For 11 crystals that contain copper, we calculated density of states near the Fermi level, degree of spin polarisation near the Fermi level and net spin moment per atom with WC as implemented in SIESTA 5.4.2, and the results are collected below. For the structures, we relied on a prior relaxation with PBEsol. The mean atomic mass column is not a result of the calculations but follows from the formula.

```
crystal   structure  DOS within 0.2 eV of the Fermi level (states/eV per atom)  degree of spin polarisation (%)  net moment per atom (μB)  mean atomic mass (u)
Co3Cu          Cmmm                                                        1.1                               71                       1.2                  60.1
MnCu2Sn        Cmcm                                                        0.5                               22                       0.8                  75.2
CoCu           P2/m                                                        0.9                               60                       0.8                  61.2
CoCu         P4/nmm                                                        0.9                               59                       0.7                  61.2
Co3Cu4Pt       P3m1                                                        0.6                               48                       0.6                  78.3
AlCo2Cu2       Imm2                                                        0.7                               40                       0.5                  54.4
CoCu2Pt        Pmmm                                                        1.1                               72                       0.5                  95.3
CoCu2Pt2        R3m                                                        0.8                               54                       0.4                 115.2
Ni3Cu          Cmmm                                                        1.3                               67                       0.4                  59.9
CoCu4          C2/m                                                        0.7                               56                       0.3                  62.6
NiCu           C2/m                                                        1.0                               47                       0.1                  61.1
```

For the net spin moment per atom, the extremes are Co3Cu (1.2 μB) and NiCu (0.1 μB). The net spin moment per atom and the degree of spin polarisation near the Fermi level appear to vary independently across this table.